### Lattice parameter b, formation energy and lattice parameter c for a set of crystals of space group C2/m that contain tellurium

We consider 8 crystals of space group C2/m that contain tellurium. Their lattice parameter b, formation energy and lattice parameter c, given in the table, are results of rev-vdW-DF2 calculations carried out in CP2K.

| crystal | b (Å) | formation energy (eV/atom) | c (Å) |
|---|---|---|---|
| ZrHf2Te2Se4 | 3.826 | -1.2284 | 9.151 |
| ZrTi2Te2Se4 | 3.682 | -1.0925 | 9.076 |
| Pb6Te2SeS3 | 4.433 | -0.6091 | 7.659 |
| Sn6Te2SeS3 | 4.333 | -0.4621 | 7.433 |
| Ge6Te2SeS3 | 4.045 | -0.2873 | 6.933 |
| NbSnTe4 | 3.859 | -0.2297 | 7.600 |
| AlCuSb4Te8 | 4.292 | -0.1533 | 7.422 |
| PtMoTe4 | 3.799 | -0.0580 | 7.117 |

Of the crystals in the table, PtMoTe4 has the highest formation energy, at -0.0580 eV/atom, and ZrHf2Te2Se4 the lowest, at -1.2284 eV/atom. In most cases, the crystals whose lattice parameter c is larger are those whose formation energy is lower. One exception is AlCuSb4Te8. Its lattice parameter c of 7.422 Å exceeds the 6.933 Å of Ge6Te2SeS3, while its formation energy, at -0.1533 eV/atom, is higher than that of Ge6Te2SeS3, at -0.2873 eV/atom. Averaged over the 5 crystals that contain selenium, the formation energy is -0.7359 eV/atom. For the remaining crystals the mean is -0.1470 eV/atom. It should be borne in mind that calculations of this kind do not show whether all of these crystals can be made. Some of them exist only on paper.